Films with (10-10) faces: density of states near the Fermi level and work function from calculation

The density of states near the Fermi level and work function shown for these 15 films with (10-10) faces are calculated values, obtained with PW91 in GPAW 26.7.0. The structures themselves come from an earlier relaxation with PBE.

\begin{tabular}{lrrrr}
\hline
crystal & crystal structure & film & DOS within 0.2 eV of the Fermi level (states/eV per atom) & work function (eV) \\
\hline
Mn3Zn3Te4Se2(10-10) & – & 11 Å, Se at the surface & 0.337 & 5.0 \\
CuAgAuSn(10-10) & – & 8 Å, Ag at the surface & 0.344 & 4.3 \\
InCuAuSn(10-10) & – & 8 Å, In at the surface & 0.361 & 4.0 \\
CuAuSnSb(10-10) & – & 8 Å, Sb at the surface & 0.390 & 4.9 \\
Ti3CoO2(10-10) & – & 10 Å, Co at the surface & 0.397 & 3.7 \\
MnZnTe2(10-10) & – & 11 Å, Te at the surface & 0.407 & 4.9 \\
Mn3Zn3Te4S2(10-10) & – & 11 Å, S at the surface & 0.482 & 5.2 \\
Ti3GeO2(10-10) & – & 10 Å, Ge at the surface & 0.519 & 4.4 \\
VMoN2(10-10) & P-3m1 & 9.7 Å & 0.523 & 4.4 \\
CuAuSn2(10-10) & – & 8 Å, Sn at the surface & 0.602 & 4.3 \\
Ti3AgO2(10-10) & – & 10 Å, Ag at the surface & 0.745 & 3.7 \\
Hf(10-10) & hcp & 16.6 Å & 1.095 & 3.9 \\
Ti2O(10-10) & – & 10 Å, Ti at the surface & 1.239 & 3.6 \\
AgPd5(10-10) & – & 14 Å, Ag at the surface & 1.862 & 4.8 \\
Pd(10-10) & – & 14 Å, Pd at the surface & 2.135 & 5.3 \\
\hline
\end{tabular}

Knowing the density of states near the Fermi level of a crystal here says little about its work function. With densities of states near the Fermi level of 0.390 states/eV per atom and 0.397 states/eV per atom, CuAuSnSb(10-10) and Ti3CoO2(10-10) are almost level in density of states near the Fermi level, but not in work function, where they reach 4.9 eV and 3.7 eV. Mn3Zn3Te4Se2(10-10) has the lowest density of states near the Fermi level in the set, 0.337 states/eV per atom, while that of Pd(10-10) is the highest, at 2.135 states/eV per atom.